Maximum shift of a host atom and outward shift of the neighbours of silicon vacancies in crystals that contain germanium

We report the maximum shift of a host atom and outward shift of the neighbours of 7 silicon vacancies in crystals that contain germanium. The values were obtained from SevenNet-0 calculations in SevenNet.

| crystal | crystal structure | defect | max. shift of a host atom (Å) | mean outward shift of neighbours (Å) |
|---|---|---|---|---|
| SiGe3O8 | C2/m | Si vacancy, cell of 47 atoms | 0.1 | 0.10 |
| Si3Ge4 | R3m | Si vacancy (site 2 of 6), cell of 41 atoms | 0.3 | −0.23 |
| Si9Ge | R3m | Si vacancy (site 1 of 9), cell of 29 atoms | 2.2 | −0.59 |
| Si2Ge | Cm | Si vacancy (site 2 of 8), cell of 35 atoms | 0.4 | −0.18 |
| Si3GeO8 | P2/m | Si vacancy (site 1 of 2), cell of 47 atoms | 0.2 | 0.11 |
| Si3Ge5Sn2 | Imm2 | Si vacancy (site 1 of 2), cell of 29 atoms | 0.4 | −0.32 |
| W2MoSi5Ge | Cm | Si vacancy (next to 1 Ge, 1 Mo, 4 Si and 4 W), cell of 26 atoms | 0.2 | 0.00 |

Crystals with a larger outward shift of the neighbours tend to have a smaller maximum shift of a host atom. The Si vacancy in Si2Ge and the Si vacancy in Si3Ge4 run against this tendency. The Si vacancy in Si2Ge has the larger outward shift of the neighbours of the two (−0.18 Å against −0.23 Å), yet its maximum shift of a host atom is larger (0.4 Å against 0.3 Å). Of all crystals listed, the Si vacancy in Si9Ge has the largest maximum shift of a host atom (2.2 Å), while the Si vacancy in SiGe3O8 has the smallest maximum shift of a host atom (0.1 Å).